**Iodine-doped crystals compared by distance to the site's neighbours and substitution energy**

We calculated the distance to the site's neighbours and substitution energy of 19 iodine-doped crystals with PET-OMat-S+D3(BJ). The calculations used UPET 0.3.1. The table gives the results.

```
crystal     crystal structure                                                               defect  mean distance to neighbours (Å)  substitution energy (eV)
ZrSeS                    P3m1                                            I-doped, cell of 27 atoms                           2.9606                     -0.19
Ga3InSe3S                P3m1                                            I-doped, cell of 32 atoms                           2.7753                      0.59
W2Mo2Se7S                  Cm                                            I-doped, cell of 24 atoms                           2.7185                      0.97
Mo2Se3S                  P3m1                                            I-doped, cell of 24 atoms                           2.7176                      0.97
MgZn2SeS2                P3m1  I-doped, +1.5% biaxial strain in the (0001) plane, cell of 24 atoms                           2.7694                      1.09
Ga4SeS3                  P3m1  I-doped, −2.4% biaxial strain in the (0001) plane, cell of 32 atoms                           2.7241                      0.78
In4Se3S                  P3m1                                            I-doped, cell of 32 atoms                           2.9595                      0.40
Cu2ZnSnSe4              I-42m                                            I-doped, cell of 40 atoms                           2.7794                      0.45
Sb2S3                    Pnma                                            I-doped, cell of 40 atoms                           3.0576                      0.61
BiSb3Te6                   P1                                            I-doped, cell of 30 atoms                           3.3164                     -0.42
WMoSeS3                  P3m1                                            I-doped, cell of 24 atoms                           2.7335                      1.04
Se                     P3_121                                            I-doped, cell of 27 atoms                           2.7829                      0.20
WMo3Se7S                 P3m1                                            I-doped, cell of 36 atoms                           2.7342                      0.97
SbSeBr                   Pnma                                            I-doped, cell of 24 atoms                           3.1384                      0.33
Hf2PtS6                 P-3m1                                            I-doped, cell of 36 atoms                           2.9102                      0.83
GaS                  P6_3/mmc                                            I-doped, cell of 32 atoms                           2.7339                      1.13
Mo2TeSeS2                P3m1                                            I-doped, cell of 24 atoms                           2.7242                      0.49
GaIn3Se3S                P3m1                                            I-doped, cell of 32 atoms                           2.9433                      0.47
ZrHf2SeS5                P3m1                                            I-doped, cell of 36 atoms                           2.9171                      0.06
```

A trend links the two properties. When the substitution energy is higher, the distance to the site's neighbours is usually smaller. I-doped Sb2S3 and I-doped Se go against this trend. The substitution energy of I-doped Sb2S3 is higher (0.61 eV against 0.20 eV). Yet its distance to the site's neighbours is larger: 3.0576 Å against 2.7829 Å. All defects are neutral. Their energies refer to atoms exchanged with the pure elements.